### Results for crystals of space group Cmcm that contain nickel: lattice parameter a and density

Each row below is one of 9 crystals of space group Cmcm that contain nickel, with its lattice parameter a and density as calculated by SevenNet using SevenNet-l3i5.

```
crystal    a (Å)  density (g/cm³)
CeAl2Ni     4.14              5.7
NdAl2Ni     4.09              5.5
YAl2Ni      4.04              4.7
Hf3Ni2Si3   3.84             10.0
Fe2Ni       3.56              8.1
HfNi        3.25             12.2
NiCN2       3.12              4.2
NiB         3.01              7.2
AlNi        2.65              5.7
```

The lattice parameter a does not follow the density in any obvious pattern within this set. The largest lattice parameter a in this set belongs to CeAl2Ni (4.14 Å). The smallest belongs to AlNi (2.65 Å).